For 11 crystals that contain arsenic, we calculated the volume per atom and density of states near the Fermi level with PBEsol, using VASP. The results are collected in the following table.

| crystal | volume per atom (Å³) | DOS within 0.2 eV of the Fermi level (states/eV per atom) |
|---|---|---|
| Li2AuAsTe4 (P-42m) | 29.5 | 0.38 |
| BaAs2 (P6/mmm) | 27.7 | 0.46 |
| SbAsTe2S (Cm) | 27.0 | 0.11 |
| Hg2AsI (R-3m) | 26.5 | 0.46 |
| Cu3AsSe4 (I-42m) | 21.1 | 0.33 |
| BaRh2As2 (I4/mmm) | 20.7 | 0.63 |
| Ga3AsPN (Cm) | 17.8 | 0.02 |
| Zn4CuAs3 (P-6m2) | 17.6 | 0.28 |
| Al4SbAsN2 (P3m1) | 15.8 | 0.27 |
| AlB4As5 (R3m) | 15.2 | 0.09 |
| MnRuAs (P-62m) | 14.2 | 0.49 |

For these crystals, the volume per atom and the density of states near the Fermi level appear to be unrelated. The density of states near the Fermi level is highest for BaRh2As2 (0.63 states/eV per atom) and lowest for Ga3AsPN (0.02 states/eV per atom). Ga3AsPN has a volume per atom of 17.8 Å³ and Zn4CuAs3 one of 17.6 Å³, nearly the same. The density of states near the Fermi level, however, comes out as 0.02 states/eV per atom for Ga3AsPN and 0.28 states/eV per atom for Zn4CuAs3.